Electronic permittivity, birefringence and mean nearest-neighbour distance of crystals that contain sodium

The table below holds 11 crystals that contain sodium. Its columns give the electronic permittivity, birefringence and mean nearest-neighbour distance. The values come from calculations with PBEsol in VASP 6.6.1.

| crystal | electronic relative permittivity | birefringence, extraordinary less ordinary index | mean nearest-neighbour distance (Å) |
|---|---|---|---|
| Na3Li5O4 (P-43m) | 3.04 | 0.0000 | 2.135 |
| Na3AgBr4 (Pm-3m) | 3.80 | 0.0000 | 2.916 |
| RbK3Na4Te4 (P-43m) | 3.98 | 0.0000 | 3.347 |
| Na3BrO (Pm-3m) | 3.27 | 0.0000 | 2.463 |
| Cs2NaLaBr2Cl4 (I4/mmm) | 2.90 | 0.0173 | 2.976 |
| Cs2NaSbCl6 (Fm-3m) | 3.25 | 0.0000 | 2.870 |
| Na3Cl2F (I4/mmm) | 2.37 | −0.0195 | 2.480 |
| Na4HI3 (Pm-3m) | 3.44 | 0.0000 | 3.120 |
| NaSrCO3F (P-6m2) | 2.31 | −0.1319 | 1.808 |
| NaMgF3 (cubic perovskite) | 1.93 | 0.0000 | 2.111 |
| NaLi7O4 (P-43m) | 2.97 | 0.0000 | 2.021 |

The electronic permittivity is highest for RbK3Na4Te4 (3.98). It is lowest for NaMgF3 (1.93). Crystals with a higher electronic permittivity mostly have a larger mean nearest-neighbour distance as well. This is a tendency, not a strict rule. One exception is Na3BrO against Cs2NaLaBr2Cl4. Na3BrO has the higher electronic permittivity (3.27 against 2.90). Yet its mean nearest-neighbour distance is smaller: 2.463 Å against 2.976 Å. The 3 crystals that contain fluorine have a mean electronic permittivity of 2.20. The others have a mean of 3.33.